The values in this table come from PBEsol calculations in the unnamed code and cover the maximum gap near the Fermi level and maximum shift of a host atom of 8 point defects in crystals that contain oxygen.

```json
[
  {"crystal": "Tl2O", "crystal structure": "–", "defect": "Tl vacancy, sheet, cell of 35 atoms", "max. gap near the Fermi level (eV)": 0.8, "max. shift of a host atom (Å)": 0.216},
  {"crystal": "Ba2LaTaO6", "crystal structure": "Pmm2", "defect": "Ta interstitial, cell of 31 atoms", "max. gap near the Fermi level (eV)": 1.1, "max. shift of a host atom (Å)": 1.150},
  {"crystal": "PbSb2S3O3", "crystal structure": "Cm", "defect": "Pb-on-Sb antisite, cell of 27 atoms", "max. gap near the Fermi level (eV)": 1.3, "max. shift of a host atom (Å)": 0.274},
  {"crystal": "BaAg2O2", "crystal structure": "I4_1/amd", "defect": "Ba vacancy, cell of 29 atoms", "max. gap near the Fermi level (eV)": 1.8, "max. shift of a host atom (Å)": 0.458},
  {"crystal": "ZnH2O2", "crystal structure": "–", "defect": "H vacancy, sheet, cell of 34 atoms", "max. gap near the Fermi level (eV)": 2.1, "max. shift of a host atom (Å)": 0.109},
  {"crystal": "Ba2ZrTiO6", "crystal structure": "Fm-3m", "defect": "Ti-on-Zr antisite, cell of 40 atoms", "max. gap near the Fermi level (eV)": 2.4, "max. shift of a host atom (Å)": 0.155},
  {"crystal": "Al2O3", "crystal structure": "C2/m", "defect": "O vacancy (site 2 of 3), cell of 29 atoms", "max. gap near the Fermi level (eV)": 3.5, "max. shift of a host atom (Å)": 0.201},
  {"crystal": "NaLiTaNbO6", "crystal structure": "R3", "defect": "Li vacancy, cell of 39 atoms", "max. gap near the Fermi level (eV)": 4.2, "max. shift of a host atom (Å)": 0.140}
]
```

The table shows a tendency for the maximum gap near the Fermi level to decrease as the maximum shift of a host atom increases. The Ba vacancy in BaAg2O2 departs from this tendency: its maximum shift of a host atom is larger than that of the Tl vacancy in Tl2O (0.458 Å against 0.216 Å), yet its maximum gap near the Fermi level is larger (1.8 eV against 0.8 eV). Averaged over the 3 crystals that contain barium, the maximum shift of a host atom is 0.588 Å, compared with 0.188 Å for the rest.